# Table of shear modulus, mean nearest-neighbour distance, Poisson's ratio and bulk modulus for crystals of space group P6_3/mmc

Using MACE, the shear modulus, mean nearest-neighbour distance, Poisson's ratio and bulk modulus of the 15 crystals of space group P6_3/mmc collected in this table were computed with MACE-MPA-0.

```
crystal  shear modulus (GPa)  mean nearest-neighbour distance (Å)  Poisson's ratio  bulk modulus (GPa)
VBeN2                  91.84                               1.9453             0.34               248.6
Ta3VC2                 80.38                               2.3074             0.36               257.2
HfC                    74.56                               2.1865             0.34               208.3
ZrAlNi2                70.18                               2.5216             0.30               150.5
PaPt3                  61.25                               2.8670             0.37               214.7
ZrInNi2                58.50                               2.6025             0.31               135.7
LuAuO2                 42.51                               2.0852             0.35               131.8
LaTiPb                 28.95                               3.1060             0.27                52.3
LiAuGe                 23.31                               2.7030             0.36                73.2
GaCuS2                 21.16                               2.2098             0.36                70.9
BaAgBi                 19.58                               3.1696             0.23                29.3
Mg3Sn                  13.46                               3.1565             0.36                42.2
RbBiTe2                11.62                               3.3180             0.26                20.5
BaMnS3                  9.78                               2.5498             0.40                45.9
CaTe                    7.22                               3.1264             0.38                28.4
```

Crystals with a higher bulk modulus tend to have a smaller mean nearest-neighbour distance. One deviation concerns PaPt3 and GaCuS2, where the bulk modulus is higher for PaPt3 (214.7 GPa, compared with 70.9 GPa for GaCuS2) but the mean nearest-neighbour distance of PaPt3 (2.8670 Å) is larger than that of GaCuS2 (2.2098 Å).

Ta3VC2 and LuAuO2 provide a further exception: with 257.2 GPa, the bulk modulus of Ta3VC2 is higher than the 131.8 GPa of LuAuO2, while the mean nearest-neighbour distance of Ta3VC2, at 2.3074 Å, is larger than that of LuAuO2 (2.0852 Å). At the upper end of the range of mean nearest-neighbour distance lies RbBiTe2 with 3.3180 Å, and at the lower end VBeN2 with 1.9453 Å.